### Results for films with (110) faces: density of states near the Fermi level and work function

The table below gives the density of states near the Fermi level and work function of 14 films with (110) faces, as calculated with WC in GPAW 26.7.0. The crystal structures had been relaxed with r2SCAN before these calculations were made.

| crystal | crystal structure | film | DOS within 0.2 eV of the Fermi level (states/eV per atom) | work function (eV) |
|---|---|---|---|---|
| SnAs(110) | rock salt | 16.2 Å | 0.428 | 4.6 |
| Ti2AlCu(110) | Pmmm | 9.2 Å | 1.132 | 4.3 |
| TiFe(110) | CsCl type | 4.1 Å | 1.470 | 4.3 |
| FeSi2(110) | fluorite | 5.7 Å | 0.703 | 4.8 |
| Mo(110) | bcc | 6.6 Å | 1.020 | 4.8 |
| Li2GaAu(110) | F-43m | 4.4 Å | 0.267 | 3.1 |
| LiPd2Ge(110) | Heusler | 8.5 Å | 0.391 | 4.3 |
| TiNbCu2(110) | P4mm | 8.8 Å | 0.940 | 4.4 |
| LiCdPtSn(110) | F-43m | 9.2 Å | 0.332 | 4.0 |
| MoAs2(110) | C2/m | 9.1 Å | 0.622 | 4.8 |
| MnRhSb(110) | half-Heusler | 8.5 Å | 0.698 | 4.5 |
| CaHg(110) | CsCl type | 15.8 Å | 0.655 | 3.2 |
| ScAl2GaP4(110) | P4/mmm | 12.9 Å | 0.349 | 4.6 |
| Ag5Au4(110) | I4/mmm | 12.2 Å | 0.296 | 4.8 |

The density of states near the Fermi level ranges from 0.267 states/eV per atom for Li2GaAu(110) to 1.470 states/eV per atom for TiFe(110). When the crystals are compared by density of states near the Fermi level and by work function, no clear connection between the two is found. The mean density of states near the Fermi level is 1.181 states/eV per atom among the 3 crystals that contain titanium and 0.524 states/eV per atom among the others.